For this part of the report we calculated the formation energy and minimum optical phonon frequency of 6 crystals that contain hafnium using PBE in CP2K, and the results are collected in the table.

| crystal | structure | formation energy (eV/atom) | min. optical phonon at Γ (cm⁻¹) |
|---|---|---|---|
| SrHfTiPbO6 | Pmmm | -2.8612 | -263 |
| Zr2HfTiSe8 | P-42m | -1.0336 | -46 |
| HfTiSe4 | P-4m2 | -0.9040 | -87 |
| ZrHfAsC | P4/mmm | -0.5967 | -72 |
| HfP2 | P6/mmm | -0.2219 | 75 |
| Hf3Sn | Fm-3m | 0.0262 | 85 |

The formation energy ranges from -2.8612 eV/atom for SrHfTiPbO6 up to 0.0262 eV/atom for Hf3Sn. When we compare the minimum optical phonon frequency with the formation energy, we see that a higher minimum optical phonon frequency usually comes with a higher formation energy. Zr2HfTiSe8 and HfTiSe4 depart from this pattern. The minimum optical phonon frequency is higher for Zr2HfTiSe8 (-46 cm⁻¹) than for HfTiSe4 (-87 cm⁻¹), yet the formation energy of Zr2HfTiSe8, at -1.0336 eV/atom, is lower than the -0.9040 eV/atom found for HfTiSe4. On average, the formation energy is -1.5996 eV/atom for the 3 crystals that contain titanium and -0.2641 eV/atom for the rest.

If a frequency in the phonon table is below zero, it should be read as imaginary. This means the structure in this form is not stable.